Density and volume per atom of crystals of two elements: calculated values

The density and volume per atom of 7 crystals of two elements have been calculated with PBEsol+D3(BJ), using VASP. The results are collected in the following table. The mean atomic mass in the table is not a result of the calculations but follows from the formula.

```
crystal           density (g/cm³)  mean atomic mass (u)  volume per atom (Å³)
LaTe (rock salt)              7.1                   133                  31.4
TaN (P-62m)                  14.7                    97                  11.0
HfO2 (P2_12_12)              11.2                    70                  10.4
Al2Cu (I4/mmm)                4.3                    39                  15.2
LaH3 (Fm-3m)                  5.9                    35                  10.1
SiO (CsCl type)               3.5                    22                  10.4
BN (R3m)                      2.4                    12                   8.6
```

Crystals with a higher mean atomic mass tend to have a higher density as well. An exception is found in LaTe and TaN: the mean atomic mass of LaTe is higher (133 u against 97 u), yet its density is lower (7.1 g/cm³ against 14.7 g/cm³). The lower density of LaTe compared with TaN is accounted for by its volume per atom of 31.4 Å³, against 11.0 Å³. As density is mean atomic mass over volume per atom, this difference in volume more than offsets the heavier atoms of LaTe. The density ranges from 2.4 g/cm³ for BN to 14.7 g/cm³ for TaN.